**Calculated values of mean nearest-neighbour distance, formation energy and minimum direct gap for crystals that contain rubidium**

We calculated the mean nearest-neighbour distance, formation energy and minimum direct gap of 9 crystals that contain rubidium with LAK, using VASP 6.6.1, and collect the results in the table below.

| crystal | mean nearest-neighbour distance (Å) | formation energy (eV/atom) | minimum direct gap (eV) |
|---|---|---|---|
| RbSe3Br (R3m) | 2.74 | -0.4972 | 1.54 |
| RbLiSO (P3m1) | 2.12 | -1.1461 | 0.97 |
| CsRbSn2Br6 (P4/mmm) | 3.17 | -1.4452 | 1.04 |
| CsRbPb2Br6 (P4/mmm) | 3.23 | -1.6228 | 2.40 |
| RbK2SbCl6 (Fm-3m) | 2.96 | -1.7016 | 3.79 |
| RbK2BiCl6 (Fm-3m) | 3.02 | -1.7677 | 4.61 |
| RbI (rock salt) | 3.68 | -1.8569 | 4.31 |
| RbBr (rock salt) | 3.44 | -2.1302 | 4.81 |
| RbK2ScCl6 (Fm-3m) | 2.82 | -2.3260 | 4.79 |

For the majority of entries, a crystal whose formation energy is higher than that of another has a smaller minimum direct gap. This trend is not without exceptions. RbSe3Br has a higher formation energy than RbLiSO (-0.4972 eV/atom against -1.1461 eV/atom), yet its minimum direct gap is larger (1.54 eV against 0.97 eV). Averaged over the 3 crystals that contain potassium, the minimum direct gap is 4.40 eV, against 2.51 eV for the others. The minimum direct gap ranges from 0.97 eV for RbLiSO to 4.81 eV for RbBr.